### Crystals that contain bromine compared by band gap, formation energy and density

What follows is a table of 11 crystals that contain bromine, each given with its band gap, formation energy and density. None of these figures was measured: they come from calculations with vdW-DF-cx, carried out in SIESTA 5.4.2.

\begin{tabular}{lrrrr}
\hline
crystal & structure & band gap (eV) & formation energy (eV/atom) & density (g/cm³) \\
\hline
PdBrCl & P3m1 & 0.00 & -0.477 & 5.650 \\
PdBrCl & R-3m & 0.00 & -0.478 & 5.657 \\
VInP2Br2 & P-6m2 & 0.00 & -0.496 & 4.646 \\
GaCuI3Br & Cm & 0.00 & -0.726 & 5.589 \\
GaCuI2Br2 & C2/m & 0.00 & -0.774 & 5.421 \\
TiIrBr6 & C2/c & 0.00 & -1.104 & 5.682 \\
YCBr & C2/m & 0.00 & -1.327 & 4.721 \\
TiMnBr2O2 & Pmm2 & 0.22 & -2.052 & 4.425 \\
Sc2I3Br3 & R3 & 1.87 & -2.093 & 4.590 \\
HfMnBr2O2 & Pmm2 & 1.72 & -2.233 & 5.836 \\
Sc2Br3F3 & R3 & 2.98 & -3.158 & 3.627 \\
\hline
\end{tabular}

- Broadly speaking, band gap and formation energy move in opposite directions in this table.
- The tendency does not hold everywhere. For Sc2I3Br3, the band gap is 1.87 eV, above the 1.72 eV of HfMnBr2O2, but the formation energy of Sc2I3Br3, -2.093 eV/atom, is higher than that of HfMnBr2O2, -2.233 eV/atom.
- The formation energy ranges from -3.158 eV/atom for Sc2Br3F3 to -0.477 eV/atom for PdBrCl (P3m1).